I calculated the entropy at 298 K, Grüneisen parameter, formation energy and Poisson's ratio of 10 crystals that contain tantalum with PBEsol, using VASP, and collect the results in the table below.

| crystal | entropy at 298 K (J/(K·mol of atoms)) | Grüneisen parameter at 300 K | formation energy (eV/atom) | Poisson's ratio |
|---|---|---|---|---|
| Ta3Nb (P4/mmm) | 39 | 1.76 | 0.0025 | 0.36 |
| TaNbMo2 (Cmmm) | 31 | 1.67 | -0.0950 | 0.35 |
| ScTaO4 (P2/c) | 18 | 0.75 | -3.2861 | 0.32 |
| TaMo2 (I4/mmm) | 30 | 1.55 | -0.1701 | 0.31 |
| TaMoN (P4/nmm) | 23 | 1.77 | -0.9094 | 0.26 |
| Ta3NbC4 (P4/mmm) | 20 | 1.90 | -0.6660 | 0.24 |
| TaCu3Te4 (P-43m) | 40 | 0.85 | -0.2193 | 0.23 |
| TaBeSi (P6_3/mmc) | 22 | 1.76 | -0.3181 | 0.23 |
| Zr3TaC4 (Pm-3m) | 18 | 1.81 | -0.8798 | 0.21 |
| ZrTa2B6 (R-3m) | 14 | 1.63 | -0.8453 | 0.19 |

I find the largest Grüneisen parameter for Ta3NbC4 (1.90) and the smallest Grüneisen parameter for ScTaO4 (0.75). The Grüneisen parameter and the Poisson's ratio show no consistent relation across these crystals. Although the Grüneisen parameter is almost equal for Ta3Nb (1.76) and TaMoN (1.77), the Poisson's ratio is 0.36 for the former and 0.26 for the latter.